Calculated surface energy and mean nearest-neighbour distance, films that contain zinc

The following table holds surface energy and mean nearest-neighbour distance of 8 films that contain zinc, as computed with PET-MAD-S 1.6+D3(BJ) in UPET.

| crystal | crystal structure | film | surface energy (J/m²) | mean nearest-neighbour distance (Å) |
|---|---|---|---|---|
| ZnCd2S3(100) | I-4m2 | 8.1 Å | 0.60 | 2.384 |
| ZnTe(110) | zinc blende | 6.6 Å | 0.51 | 2.590 |
| Zn2Cd3Se2S3(11-20) | R3m | 8.1 Å | 0.51 | 2.400 |
| BaZnPF(100) | P4/nmm | 4.2 Å | 0.85 | 2.427 |
| ZnS(10-10) | P6_3mc | 4.4 Å | 1.08 | 2.172 |
| MgZnF4(100) | Cmmm | 13.4 Å | 0.75 | 1.964 |
| KZnP(11-20) | P6_3/mmc | 4.0 Å | 0.67 | 2.543 |
| ZnSiN2(11-20) | R3m | 6.1 Å | 1.52 | 1.739 |

For the mean nearest-neighbour distance, ZnTe(110) leads the table with 2.590 Å, and ZnSiN2(11-20) comes last with 1.739 Å. We see a general tendency for a higher surface energy to go with a smaller mean nearest-neighbour distance. Not every pair follows the pattern. For BaZnPF(100) and ZnCd2S3(100), the surface energies are 0.85 J/m² and 0.60 J/m², so BaZnPF(100) has the higher surface energy, yet the mean nearest-neighbour distances are 2.427 Å and 2.384 Å, and the mean nearest-neighbour distance of BaZnPF(100) is the larger one.